### Calculated minimum direct gap, electron affinity and ionisation energy for single layers

Listed are 11 single layers with their minimum direct gap, electron affinity and ionisation energy, all calculated with PBEsol+D3 as implemented in GPAW. Before these calculations, all structures had been relaxed with r2SCAN+D3(BJ).

```
crystal	minimum direct gap (eV)	electron affinity (eV)	ionisation energy (eV)
In2Te5	1.3	3.916	5.004
GaTe	1.5	3.555	5.042
As2Se3	0.8	4.454	5.069
BiSbTeSe2	1.1	4.590	5.418
AlHO2	5.0	0.541	5.519
GaIn5Te3Se3	1.5	4.184	5.621
ZnPS3	2.6	3.745	5.973
InSe	1.6	4.427	5.974
PbI2	2.8	3.623	6.165
Cd3Br4Cl2	3.4	3.958	7.359
ZnGeCl6	2.6	4.849	7.448
```

In general, the ionisation energy is higher where the minimum direct gap is larger. The tendency does not hold for AlHO2 and ZnGeCl6. With a larger minimum direct gap (5.0 eV against 2.6 eV), AlHO2 still has a lower ionisation energy (5.519 eV against 7.448 eV). In2Te5 is also an exception: its minimum direct gap of 1.3 eV is larger than the 0.8 eV of As2Se3, yet its ionisation energy of 5.004 eV is lower than that of As2Se3 (5.069 eV).